The table covers 10 point defects in crystals that contain palladium. Its columns give the substitution energy, density of states near the Fermi level and maximum atomic spin moment, computed with PBEsol in the unnamed plane-wave code.

| crystal | crystal structure | defect | substitution energy (eV) | DOS within 0.4 eV of the Fermi level (states/eV per atom) | max. spin moment of an atom (μB) |
|---|---|---|---|---|---|
| Cd3Pd | Cu3Au type | Fe-doped, cell of 32 atoms | 2.0 | 0.376 | 2.6 |
| NbCuPd6 | P4/mmm | Co-doped, cell of 32 atoms | 0.7 | 0.790 | 2.2 |
| MnPd | CsCl type | Co-doped, cell of 32 atoms | 0.8 | 0.642 | 3.8 |
| FePd3 | Cu3Au type | Mn-doped, cell of 32 atoms | -0.6 | 0.958 | 3.9 |
| InPd | CsCl type | Fe-doped, cell of 32 atoms | 1.4 | 0.419 | 3.1 |
| MnPdGe | P-62m | Co-doped, cell of 27 atoms | 0.4 | 0.497 | 3.4 |
| FeNi4Pd2Pt | P4mm | Al-doped, cell of 32 atoms | -1.8 | 1.107 | 3.0 |
| CoPdSi | P-62m | As-doped, cell of 27 atoms | 0.8 | 0.802 | 0.6 |
| Fe3NiPdPt | Amm2 | Co-doped, cell of 36 atoms | 0.1 | 0.749 | 2.9 |
| Fe2CoPd | P4/mmm | Ga-doped, cell of 32 atoms | -1.1 | 0.816 | 2.8 |

Compare the density of states near the Fermi level with the substitution energy. In most cases the crystal whose density of states near the Fermi level is higher has the lower substitution energy. Compare As-doped CoPdSi and Co-doped MnPdGe. As-doped CoPdSi has the higher density of states near the Fermi level, 0.802 states/eV per atom against 0.497 states/eV per atom. But its substitution energy, 0.8 eV, is higher than the 0.4 eV of Co-doped MnPdGe. The highest substitution energy belongs to Fe-doped Cd3Pd, with 2.0 eV. The lowest substitution energy belongs to Al-doped FeNi4Pd2Pt, with -1.8 eV.